**Summary of lattice parameter c and formation energy across crystals of space group P4/mcc that contain arsenic**

For 8 crystals of space group P4/mcc that contain arsenic, the table lists lattice parameter c and formation energy. These are calculated values, obtained with PBE in VASP.

```json
[
  {"crystal": "Ti4MnAs", "c (Å)": 5.429, "formation energy (eV/atom)": -0.373},
  {"crystal": "V4NiAs", "c (Å)": 4.867, "formation energy (eV/atom)": -0.131},
  {"crystal": "Nd4NiAs", "c (Å)": 6.628, "formation energy (eV/atom)": -0.469},
  {"crystal": "V4CuAs", "c (Å)": 5.032, "formation energy (eV/atom)": 0.004},
  {"crystal": "Ta4NiAs", "c (Å)": 5.050, "formation energy (eV/atom)": -0.272},
  {"crystal": "Nb4MnAs", "c (Å)": 5.209, "formation energy (eV/atom)": -0.190},
  {"crystal": "Zr4MnAs", "c (Å)": 5.618, "formation energy (eV/atom)": -0.444},
  {"crystal": "Hf4MnAs", "c (Å)": 5.713, "formation energy (eV/atom)": -0.422}
]
```

Of all the crystals here, Nd4NiAs has the largest lattice parameter c (6.628 Å) and V4NiAs the smallest (4.867 Å). If you compare two crystals, the one with the larger lattice parameter c usually has the lower formation energy. There are exceptions, such as V4CuAs compared with V4NiAs. The lattice parameter c is larger for V4CuAs, at 5.032 Å rather than 4.867 Å, and yet the formation energy is higher, at 0.004 eV/atom rather than -0.131 eV/atom. Going down the group in the series Ti4MnAs 5.429 Å, Zr4MnAs 5.618 Å, Hf4MnAs 5.713 Å, the lattice parameter c rises at every step.